For 11 crystals that contain niobium, the Fermi velocity and volume per atom listed here were calculated with r2SCAN, using VASP 6.6.1.

<table>
<tr><th>crystal</th><th>structure</th><th>mean Fermi velocity (×10⁵ m/s)</th><th>volume per atom (Å³)</th></tr>
<tr><td>NbAg3</td><td>Cu3Au type</td><td>1.9</td><td>17.9</td></tr>
<tr><td>Ta2Nb</td><td>CdI2 type</td><td>5.1</td><td>18.7</td></tr>
<tr><td>HfNbSiC</td><td>R3m</td><td>3.4</td><td>14.8</td></tr>
<tr><td>ScHf2Nb</td><td>Pmm2</td><td>3.3</td><td>21.5</td></tr>
<tr><td>NbW2Mo</td><td>Pm</td><td>7.8</td><td>16.3</td></tr>
<tr><td>NbN</td><td>zinc blende</td><td>3.9</td><td>13.4</td></tr>
<tr><td>NbCoAgRh</td><td>Pmmm</td><td>4.0</td><td>14.4</td></tr>
<tr><td>NbCrSiC</td><td>Pmm2</td><td>2.4</td><td>12.4</td></tr>
<tr><td>NbVPC</td><td>R3m</td><td>3.5</td><td>12.7</td></tr>
<tr><td>NbAlCo2</td><td>Heusler</td><td>4.5</td><td>13.0</td></tr>
<tr><td>NbSe</td><td>NiAs type</td><td>5.0</td><td>17.8</td></tr>
</table>

No clear connection between the volume per atom and the Fermi velocity appears in these data. With 21.5 Å³, ScHf2Nb has the largest volume per atom in the table, and NbCrSiC has the smallest, at 12.4 Å³. For the 3 crystals that contain carbon, the volume per atom averages 13.3 Å³, whereas the other crystals average 16.6 Å³. Despite almost equal volumes per atom, 17.9 Å³ for NbAg3 and 17.8 Å³ for NbSe, the two differ clearly in Fermi velocity: 1.9 ×10⁵ m/s against 5.0 ×10⁵ m/s.

Whether every one of these crystals can be made is not something these calculations reveal, and some exist only on paper.